Let's look at 15 crystals of space group P-3m1. We use VASP with PBEsol to calculate their shear modulus, Debye temperature and longitudinal speed of sound, and the table sums them up.

```json
[
  {"crystal": "WMo3N4", "shear modulus (GPa)": 230.5, "elastic Debye temperature (K)": 702.5, "longitudinal speed of sound (km/s)": 7.9},
  {"crystal": "AlRu3Si2", "shear modulus (GPa)": 126.4, "elastic Debye temperature (K)": 550.1, "longitudinal speed of sound (km/s)": 7.1},
  {"crystal": "BaSr2Ti3O9", "shear modulus (GPa)": 116.2, "elastic Debye temperature (K)": 661.0, "longitudinal speed of sound (km/s)": 7.8},
  {"crystal": "Zr2BC", "shear modulus (GPa)": 113.0, "elastic Debye temperature (K)": 587.9, "longitudinal speed of sound (km/s)": 7.4},
  {"crystal": "Sr3ZrTi2O9", "shear modulus (GPa)": 104.9, "elastic Debye temperature (K)": 636.6, "longitudinal speed of sound (km/s)": 7.8},
  {"crystal": "Y2AlN3", "shear modulus (GPa)": 97.2, "elastic Debye temperature (K)": 600.9, "longitudinal speed of sound (km/s)": 7.5},
  {"crystal": "CoAuSn2", "shear modulus (GPa)": 47.9, "elastic Debye temperature (K)": 263.4, "longitudinal speed of sound (km/s)": 4.1},
  {"crystal": "GaInCu2O4", "shear modulus (GPa)": 43.6, "elastic Debye temperature (K)": 381.2, "longitudinal speed of sound (km/s)": 5.7},
  {"crystal": "Ca2MgS3", "shear modulus (GPa)": 42.5, "elastic Debye temperature (K)": 478.0, "longitudinal speed of sound (km/s)": 6.8},
  {"crystal": "Ca2MgSe3", "shear modulus (GPa)": 35.0, "elastic Debye temperature (K)": 340.4, "longitudinal speed of sound (km/s)": 5.1},
  {"crystal": "CuAuSn2", "shear modulus (GPa)": 32.0, "elastic Debye temperature (K)": 217.5, "longitudinal speed of sound (km/s)": 3.6},
  {"crystal": "Y3InAg2", "shear modulus (GPa)": 25.9, "elastic Debye temperature (K)": 224.4, "longitudinal speed of sound (km/s)": 3.9},
  {"crystal": "Ca2MgTe3", "shear modulus (GPa)": 25.7, "elastic Debye temperature (K)": 253.7, "longitudinal speed of sound (km/s)": 4.1},
  {"crystal": "K3NaS2O8", "shear modulus (GPa)": 20.9, "elastic Debye temperature (K)": 376.1, "longitudinal speed of sound (km/s)": 4.8},
  {"crystal": "KTlBr2", "shear modulus (GPa)": 7.0, "elastic Debye temperature (K)": 123.4, "longitudinal speed of sound (km/s)": 2.4}
]
```

The longitudinal speed of sound runs from 2.4 km/s for KTlBr2 up to 7.9 km/s for WMo3N4. When the longitudinal speed of sound goes up, the Debye temperature mostly goes up with it. Compare Ca2MgSe3 with K3NaS2O8. With 5.1 km/s against 4.8 km/s, Ca2MgSe3 has the higher longitudinal speed of sound, yet its Debye temperature of 340.4 K comes out lower than the 376.1 K we find for K3NaS2O8.